We calculated the lattice parameter b and lattice parameter a of 9 crystals of space group P2_1 that contain antimony with r2SCAN, using VASP, and collect the values below.

| crystal | b (Å) | a (Å) |
|---|---|---|
| InCo2Sb | 4.9495 | 4.96 |
| InNi2Sb | 5.1144 | 4.89 |
| Ni2Sb2PCl | 5.8986 | 6.07 |
| Pt2Sb2PCl | 6.2003 | 6.33 |
| RhIrSb2Se2 | 6.2271 | 6.23 |
| Pd2Sb2PCl | 6.2629 | 6.32 |
| Pd2Sb2PBr | 6.3448 | 6.36 |
| Pd2Sb2PI | 6.4434 | 6.44 |
| Pd2Sb2TeSe | 6.5108 | 6.50 |

Pd2Sb2TeSe reaches the largest lattice parameter a in the table (6.50 Å), while InNi2Sb has the smallest (4.89 Å). The table shows a tendency for the lattice parameter b to rise along with the lattice parameter a. An exception appears between InCo2Sb (lattice parameter a 4.96 Å, lattice parameter b 4.9495 Å) and InNi2Sb (lattice parameter a 4.89 Å, lattice parameter b 5.1144 Å). The lattice parameter a is larger for InCo2Sb, but its lattice parameter b is smaller.